### Density of states near the Fermi level, substitution energy and change in volume per atom across sulfur-doped crystals, as calculated

For 11 sulfur-doped crystals, the density of states near the Fermi level, substitution energy and change in volume per atom were calculated with r2SCAN in the unnamed plane-wave code, and the table gathers the results.

```json
[
  {"crystal": "SiSn", "crystal structure": "Pmma", "defect": "S-doped, cell of 32 atoms", "DOS within 0.4 eV of the Fermi level (states/eV per atom)": 0.1, "substitution energy (eV)": -0.78, "change in volume (%)": -2.2},
  {"crystal": "Nb4WCN4", "crystal structure": "P3m1", "defect": "S-doped, cell of 40 atoms", "DOS within 0.4 eV of the Fermi level (states/eV per atom)": 0.2, "substitution energy (eV)": -0.15, "change in volume (%)": 1.8},
  {"crystal": "ZrTa5C6", "crystal structure": "P-3m1", "defect": "S-doped, cell of 48 atoms", "DOS within 0.4 eV of the Fermi level (states/eV per atom)": 0.3, "substitution energy (eV)": 1.33, "change in volume (%)": 1.9},
  {"crystal": "Zr8CN7", "crystal structure": "C2/m", "defect": "S-doped, cell of 32 atoms", "DOS within 0.4 eV of the Fermi level (states/eV per atom)": 0.3, "substitution energy (eV)": 2.00, "change in volume (%)": 3.0},
  {"crystal": "Zr3NbN4", "crystal structure": "Cmmm", "defect": "S-doped, cell of 32 atoms", "DOS within 0.4 eV of the Fermi level (states/eV per atom)": 0.3, "substitution energy (eV)": 2.30, "change in volume (%)": 3.3},
  {"crystal": "InSb", "crystal structure": "Cmcm", "defect": "S-doped, cell of 24 atoms", "DOS within 0.4 eV of the Fermi level (states/eV per atom)": 0.4, "substitution energy (eV)": -0.92, "change in volume (%)": -0.9},
  {"crystal": "Ti2O", "crystal structure": "CdI2 type", "defect": "S-doped, cell of 27 atoms", "DOS within 0.4 eV of the Fermi level (states/eV per atom)": 0.4, "substitution energy (eV)": 4.02, "change in volume (%)": 3.8},
  {"crystal": "Ti2AlC", "crystal structure": "P6_3/mmc", "defect": "S-doped, cell of 32 atoms", "DOS within 0.4 eV of the Fermi level (states/eV per atom)": 0.4, "substitution energy (eV)": 0.13, "change in volume (%)": 2.0},
  {"crystal": "In2Ni3Se2", "crystal structure": "R-3m", "defect": "S-doped, cell of 28 atoms", "DOS within 0.4 eV of the Fermi level (states/eV per atom)": 0.5, "substitution energy (eV)": -0.47, "change in volume (%)": -0.8},
  {"crystal": "Y3SnC", "crystal structure": "Pm-3m", "defect": "S-doped, cell of 35 atoms", "DOS within 0.4 eV of the Fermi level (states/eV per atom)": 0.5, "substitution energy (eV)": -1.55, "change in volume (%)": 2.2},
  {"crystal": "Ti3Se4", "crystal structure": "P6_3/m", "defect": "S-doped, cell of 28 atoms", "DOS within 0.4 eV of the Fermi level (states/eV per atom)": 0.6, "substitution energy (eV)": -0.43, "change in volume (%)": -0.7}
]
```

S-doped Y3SnC has the lowest substitution energy in the set, -1.55 eV, while that of S-doped Ti2O is the highest, at 4.02 eV. Sorting the table by change in volume per atom reveals a broad trend: crystals with a larger change in volume per atom mostly have a higher substitution energy too. One pair that goes against it is S-doped Y3SnC and S-doped Ti3Se4. Although S-doped Y3SnC has the larger change in volume per atom, 2.2 % compared with -0.7 %, its substitution energy of -1.55 eV is lower than the -0.43 eV of S-doped Ti3Se4. Averaged over the 3 crystals that contain zirconium, the substitution energy comes to 1.88 eV. For the others it is -0.02 eV. The energies given are those of neutral defects, where atoms are exchanged with the pure elements.